### Minimum direct gaps in crystals of space group Immm that contain selenium

Using GPAW and the PBEsol method, we computed the minimum direct gaps for 6 crystals of space group Immm that contain selenium, and the table gathers them in one place. Only the mean atomic mass does not come from the calculations, since it is determined by the formula.

| crystal | minimum direct gap (eV) | mean atomic mass (u) |
|---|---|---|
| Mg3SeS2 | 2.3 | 36 |
| Hf2SeN2 | 1.8 | 93 |
| CdPb2Se2S | 0.8 | 119 |
| Pb3TeSe2 | 0.2 | 151 |
| Pb3Te2Se | 0.4 | 159 |
| MgPb2Se2S | 1.0 | 105 |

On the whole, the mean atomic mass and the minimum direct gap move in opposite directions: where the mean atomic mass is higher, the minimum direct gap is usually smaller. One exception is Pb3Te2Se. Its mean atomic mass of 159 u is higher than the 151 u of Pb3TeSe2, but its minimum direct gap, at 0.4 eV, is larger than that of Pb3TeSe2, at 0.2 eV. The minimum direct gap ranges from 0.2 eV for Pb3TeSe2 up to 2.3 eV for Mg3SeS2.